## A table of maximum zone-centre phonon frequency without LO shift and Poisson's ratio for crystals of three elements

The table below lists the maximum zone-centre phonon frequency without LO shift and Poisson's ratio of 13 crystals of three elements, all calculated with PBEsol in VASP.

```
crystal,"max. phonon at Γ, no LO shift (cm⁻¹)",Poisson's ratio
PaInRu2 (Heusler),162.93,0.43
FeNiSe2 (P-3m1),231.52,0.37
Hg2TeS (I-42d),252.36,0.37
AlTlSb2 (P-4m2),289.39,0.30
Mg3ZnS4 (Pm-3m),315.32,0.23
Al4SbAs3 (Cm),360.01,0.27
LiGaSi (half-Heusler),361.77,0.20
Al3AsP2 (I-4m2),436.23,0.27
TiPtSi (Pnma),451.72,0.28
TaAgO3 (cubic perovskite),562.38,0.32
Hf3CN2 (P-3m1),617.30,0.22
Ti2VC3 (Immm),695.63,0.21
B4AsN3 (P-43m),1138.54,0.16
```

A higher maximum zone-centre phonon frequency without LO shift mostly comes with a lower Poisson's ratio in this table, though not in every case. Counterexample: TaAgO3, maximum zone-centre phonon frequency without LO shift 562.38 cm⁻¹, Poisson's ratio 0.32, against Mg3ZnS4, maximum zone-centre phonon frequency without LO shift 315.32 cm⁻¹, Poisson's ratio 0.23. The maximum zone-centre phonon frequency without LO shift is higher for TaAgO3, the Poisson's ratio higher. The table spans maximum zone-centre phonon frequency without LO shift values from 162.93 cm⁻¹ for PaInRu2 up to 1138.54 cm⁻¹ for B4AsN3. A mean maximum zone-centre phonon frequency without LO shift of 644.93 cm⁻¹ applies to the 3 crystals that contain arsenic, against 394.03 cm⁻¹ for all other entries.